Point defects in crystals that contain tin: calculated outward shift of the neighbours, defect formation energy and maximum shift of a host atom

For 13 point defects in crystals that contain tin, the outward shift of the neighbours, defect formation energy and maximum shift of a host atom were determined by calculation. The method was PET-OMat-S+D3(BJ) and the code was UPET.

| crystal | crystal structure | defect | mean outward shift of neighbours (Å) | defect formation energy (eV) | max. shift of a host atom (Å) |
|---|---|---|---|---|---|
| Sn4Se7S | Pm | Sn vacancy (site 1 of 4), cell of 23 atoms | -0.40 | 2.74 | 2.20 |
| PtSn2S6 | P-3m1 | Pt vacancy, cell of 35 atoms | -0.16 | 3.79 | 0.78 |
| Sn4SeS7 | Pm | Sn-on-S antisite (site 5 of 7), cell of 24 atoms | 0.03 | 1.64 | 0.67 |
| HfSn3S8 | Cm | S vacancy (site 1 of 8), cell of 23 atoms | 0.02 | 1.85 | 0.63 |
| HfSnSe3S | P3m1 | Se vacancy (site 2 of 3), cell of 23 atoms | 0.01 | 1.52 | 0.62 |
| SiSnC2 | P3m1 | C vacancy (next to 3 Si and 1 Sn), cell of 31 atoms | 0.25 | 2.57 | 0.44 |
| HfSn3O8 | C222 | Sn vacancy (site 2 of 2), cell of 35 atoms | 0.16 | 11.83 | 0.44 |
| CuAgHgSnTe4 | I-4 | Hg vacancy, cell of 31 atoms | -0.33 | 0.92 | 0.35 |
| HfSiGe2Sn4O16 | Fmmm | Si-on-Sn antisite (site 2 of 2), cell of 24 atoms | -0.17 | -2.28 | 0.23 |
| Zn2GeSnO6 | R3 | Ge-on-Sn antisite, cell of 40 atoms | -0.13 | -0.05 | 0.19 |
| Mg2GeSnO6 | R3 | Sn-on-Ge antisite, cell of 40 atoms | 0.12 | 0.32 | 0.16 |
| NaSnSb | P6_3mc | Sn-on-Na antisite, cell of 24 atoms | -0.05 | 1.34 | 0.14 |
| HfSnS4 | Imma | Hf-on-Sn antisite, cell of 24 atoms | -0.04 | -3.60 | 0.08 |

In broad terms, the defect formation energy tends to be higher where the maximum shift of a host atom is larger. Comparing the Sn-on-S antisite in Sn4SeS7 with the Sn vacancy in HfSn3O8 illustrates a departure from the trend. With a maximum shift of a host atom of 0.67 Å against 0.44 Å, the Sn-on-S antisite in Sn4SeS7 might be expected to follow the pattern, yet its defect formation energy of 1.64 eV is lower than the 11.83 eV found for the Sn vacancy in HfSn3O8.

A second counter-example is provided by the Si-on-Sn antisite in HfSiGe2Sn4O16 and the Sn-on-Na antisite in NaSnSb, where the Si-on-Sn antisite in HfSiGe2Sn4O16 has the larger maximum shift of a host atom (0.23 Å and 0.14 Å, respectively) but its defect formation energy is lower (-2.28 eV and 1.34 eV, respectively). Across the table, the defect formation energy spans from -3.60 eV in the Hf-on-Sn antisite in HfSnS4 up to 11.83 eV in the Sn vacancy in HfSn3O8.